Crystals of space group Pmm2 that contain carbon: Young's modulus, volume per atom and Poisson's ratio

What we had here were 9 crystals of space group Pmm2 that contain carbon, and for each of them we calculated the Young's modulus, volume per atom and Poisson's ratio with PET-OMat-S, using UPET.

| crystal | Young's modulus (GPa) | volume per atom (Å³) | Poisson's ratio |
|---|---|---|---|
| TiWSiC | 198 | 13.3 | 0.328 |
| TiTaCN | 340 | 10.8 | 0.268 |
| VWC2 | 500 | 9.9 | 0.253 |
| TaWSiC | 250 | 13.8 | 0.314 |
| NbVCN | 462 | 10.2 | 0.249 |
| TaMoCN | 555 | 10.7 | 0.231 |
| GeSnPbC | 50 | 24.5 | 0.337 |
| TaWCN | 603 | 10.8 | 0.222 |
| TaNbC2 | 275 | 11.7 | 0.330 |

Crystals whose Young's modulus was higher usually had a volume per atom that was smaller, with some exceptions. An exception we marked was TaWCN. Its Young's modulus of 603 GPa was higher than the 462 GPa of NbVCN, but its volume per atom of 10.8 Å³ came out larger than the 10.2 Å³ of NbVCN. The 4 crystals that contain nitrogen had a mean volume per atom of 10.6 Å³, compared with 14.6 Å³ for the others.